### Calculated electron affinity and band gap of films that contain oxygen

The table lists the calculated electron affinity and band gap of 8 films that contain oxygen. All values were obtained with PBE0 in the unnamed code. All calculations were performed on structures previously relaxed with PBEsol.

| crystal | crystal structure | film | electron affinity (eV) | band gap (eV) |
|---|---|---|---|---|
| TiGeO4(010) | Cmmm | 16.1 Å | 5.8 | 3.4 |
| Ti2GeSnO8(010) | Immm | 9.8 Å | 5.6 | 3.4 |
| SiGeO4(110) | I4_1md | 4.3 Å | 4.6 | 5.8 |
| TiO2(100) | Pbcn | 11.3 Å | 4.5 | 4.8 |
| Al2Ga2SiO8(001) | C2/m | 14.9 Å | 3.9 | 4.2 |
| MgGaInO4(11-20) | R3m | 6.7 Å | 3.3 | 4.1 |
| Si2N2O(110) | Cmc2_1 | 9.4 Å | 2.1 | 5.9 |
| LaAlO3(11-20) | R-3c | 5.4 Å | 1.3 | 5.9 |

Where the electron affinity is larger, the band gap is mostly smaller. One deviation from the trend is found when SiGeO4(110) is compared with MgGaInO4(11-20): with a larger electron affinity (4.6 eV against 3.3 eV), SiGeO4(110) nevertheless has a band gap that is larger (5.8 eV against 4.1 eV). The 3 crystals that contain titanium have a mean band gap of 3.9 eV, whereas the mean for the remaining crystals is 5.2 eV.